The table below lists the minimum direct gap, electron affinity and ionisation energy of 17 films with (11-20) faces, all calculated with PW91 in SIESTA. These runs used structures relaxed previously with PBEsol.

```
crystal            crystal structure             film  minimum direct gap (eV)  electron affinity (eV)  ionisation energy (eV)
Sc2O3(11-20)                     R3m           10.2 Å                     4.10                    1.06                    5.16
KNaI2(11-20)                    R-3m            9.4 Å                     3.69                    1.55                    5.24
MgSe(11-20)                 wurtzite            6.3 Å                     3.00                    2.99                    5.99
Cd4HgTe5(11-20)                  R3m            4.6 Å                     2.12                    3.11                    5.23
HgCdSe2(11-20)                  P3m1            4.3 Å                     2.07                    3.53                    5.60
Si(11-20)                   P6_3/mmc  7.7 Å, H-capped                     2.05                    3.26                    5.00
Cd5SeS4(11-20)                   R3m            6.2 Å                     1.94                    3.78                    5.72
Al2PN(11-20)                    P3m1            6.9 Å                     1.59                    3.64                    5.22
Pb5TeSeS3(11-20)                 R3m            8.6 Å                     1.21                    3.38                    4.55
Pb5Te2Se2S(11-20)                R3m            8.8 Å                     1.14                    3.60                    4.67
In2SbP(11-20)                   P3m1            6.6 Å                     1.08                    4.24                    4.93
ZnSnSbAs(11-20)                  R3m            4.3 Å                     1.01                    4.14                    4.86
AlBN2(11-20)                     R3m            4.3 Å                     0.98                    3.81                    4.79
K4ZnAsP(11-20)                   R3m           11.3 Å                     0.72                    1.61                    2.31
Ga2AsN(11-20)                   P3m1            7.1 Å                     0.69                    4.25                    4.93
GaIn2SbAs2(11-20)               P3m1            6.5 Å                     0.53                    4.43                    4.78
CdGeN2(11-20)                   P3m1            4.9 Å                     0.31                    4.95                    5.22
```

The largest minimum direct gap in the table belongs to Sc2O3(11-20) (4.10 eV), and the smallest to CdGeN2(11-20) (0.31 eV). Taken across the table, the crystals with the larger minimum direct gap mostly show the smaller electron affinity. Cd5SeS4(11-20) goes against this: its minimum direct gap is larger than that of K4ZnAsP(11-20) (1.94 eV against 0.72 eV), yet its electron affinity is larger (3.78 eV against 1.61 eV). Splitting the table, the 4 crystals that contain arsenic average 0.74 eV in minimum direct gap, and the rest average 1.94 eV.